Calculations with PBE0@PBE in GPAW supplied the minimum direct gaps shown for the 11 crystals that contain oxygen in this table. Before these calculations, each structure was relaxed with PBE. No calculation lies behind the mean atomic mass, which is determined by the composition given in the formula.

| crystal | structure | mean atomic mass (u) | minimum direct gap (eV) |
|---|---|---|---|
| ZrHfO4 | P-4m2 | 56 | 7.1 |
| TaAlO4 | C2/m | 45 | 6.9 |
| LuAlO3 | C2/m | 50 | 6.8 |
| BaCaHf2O6 | P4/mmm | 63 | 6.4 |
| ZrHfO4 | P4/mmm | 56 | 6.0 |
| SiGeN2O | Cc | 29 | 6.0 |
| TaNbO5 | Cm | 51 | 5.6 |
| MgZnSiSnO6 | R3 | 33 | 5.2 |
| HfSn3O8 | C2/m | 55 | 4.1 |
| NbBiO4 | Cmmm | 61 | 3.5 |
| LiSbO2 | R-3m | 40 | 2.8 |

The mean atomic mass and the minimum direct gap show no clear relation in this table. Of the crystals in the table, ZrHfO4 (P-4m2) has the largest minimum direct gap, at 7.1 eV, and LiSbO2 has the smallest, at 2.8 eV. Although ZrHfO4 (P-4m2) and HfSn3O8 are almost equal in mean atomic mass (56 u and 55 u), they differ markedly in minimum direct gap (7.1 eV and 4.1 eV).